The data set covers 7 crystals that contain gold. For each of them the density of states near the Fermi level and volume per atom were calculated in SIESTA 5.4.2 with PBE, and the results are listed in the table.

| crystal | DOS within 0.2 eV of the Fermi level (states/eV per atom) | volume per atom (Å³) |
|---|---|---|
| La2Au3Sb (Pmm2) | 0.551 | 25.8 |
| YAu (CsCl type) | 0.587 | 23.1 |
| InAu (P4/mmm) | 0.405 | 21.8 |
| BaAu4P2 (R-3m) | 0.192 | 21.5 |
| InCu2Au2Sb (I4mm) | 0.318 | 19.0 |
| Cu2AgAuSn2 (I4mm) | 0.332 | 18.9 |
| CdAu3 (Cu3Au type) | 0.306 | 18.7 |

The volume per atom is largest for La2Au3Sb, with 25.8 Å³, and smallest for CdAu3, with 18.7 Å³. In general, the volume per atom follows the density of states near the Fermi level: where the density of states near the Fermi level is higher, the volume per atom is usually larger too. Set against BaAu4P2, Cu2AgAuSn2 breaks the pattern: with 0.332 states/eV per atom its density of states near the Fermi level is higher than the 0.192 states/eV per atom of BaAu4P2, but with 18.9 Å³ its volume per atom is smaller than the 21.5 Å³ of BaAu4P2.